**Results for crystals of the CsCl type: density of states near the Fermi level, net spin moment per atom and lattice parameter a**

The table below lists the density of states near the Fermi level, net spin moment per atom and lattice parameter a of 6 crystals of the CsCl type, which I calculated with WC in GPAW.

| crystal | DOS within 0.2 eV of the Fermi level (states/eV per atom) | net moment per atom (μB) | a (Å) |
|---|---|---|---|
| CoGe | 0.8 | 0.35 | 2.89 |
| FePt | 1.4 | 1.70 | 3.03 |
| FePd | 1.5 | 1.70 | 3.01 |
| FeRu | 1.3 | 1.42 | 2.93 |
| CoSn | 1.0 | 0.30 | 3.11 |
| CoPb | 0.8 | 0.46 | 3.25 |

The net spin moment per atom and the density of states near the Fermi level mostly rise together in this table: a larger net spin moment per atom usually goes with a higher density of states near the Fermi level. For CoPb and CoSn, the trend is reversed: CoPb has the larger net spin moment per atom of the two (0.46 μB and 0.30 μB), but the density of states near the Fermi level of CoPb (0.8 states/eV per atom) is lower than that of CoSn (1.0 states/eV per atom).